## Longitudinal speed of sound, transverse speed of sound and shear modulus of crystals of four elements

The longitudinal speed of sound, transverse speed of sound and shear modulus shown here were calculated for 13 crystals of four elements with SevenNet at the SevenNet-l3i5 level.

| crystal | longitudinal speed of sound (km/s) | transverse speed of sound (km/s) | shear modulus (GPa) |
|---|---|---|---|
| SiGe2SnO8 (P2) | 7.84 | 4.3 | 112.1 |
| ScAlGa2N4 (Cm) | 7.71 | 4.1 | 93.5 |
| HfSi2SnO8 (I-4m2) | 7.29 | 3.9 | 90.7 |
| Ba2SrZr3O9 (P-3m1) | 6.82 | 3.9 | 85.4 |
| SiGePb2O8 (Cmm2) | 5.31 | 2.9 | 63.2 |
| ScTaInC (P3m1) | 4.86 | 2.6 | 60.0 |
| LaTaGe2O8 (I-4m2) | 6.16 | 3.0 | 58.4 |
| MgCdW2O8 (P2) | 5.14 | 2.6 | 48.3 |
| Ni6Ru2Si3Ge (Pm) | 5.49 | 2.4 | 46.5 |
| Sc2NbCoO6 (C2/m) | 5.56 | 2.9 | 37.5 |
| Ga4In2As5P (Cm) | 4.37 | 2.4 | 29.7 |
| Ga3In3TeSe5 (Pm) | 3.32 | 1.8 | 19.1 |
| MgZnCdTe3 (P3m1) | 3.36 | 1.7 | 13.9 |

- For most crystals, the higher the longitudinal speed of sound, the higher the transverse speed of sound.
- Ni6Ru2Si3Ge and ScTaInC go against this. Ni6Ru2Si3Ge has the higher longitudinal speed of sound (5.49 km/s against 4.86 km/s), yet its transverse speed of sound, 2.4 km/s, is lower than that of ScTaInC, 2.6 km/s.
- SiGe2SnO8 and MgZnCdTe3 mark the two ends of the range in transverse speed of sound, with 4.3 km/s and 1.7 km/s.
- Crystals that contain indium, 3 in number, average 2.3 km/s in transverse speed of sound, compared with 3.2 km/s for the rest.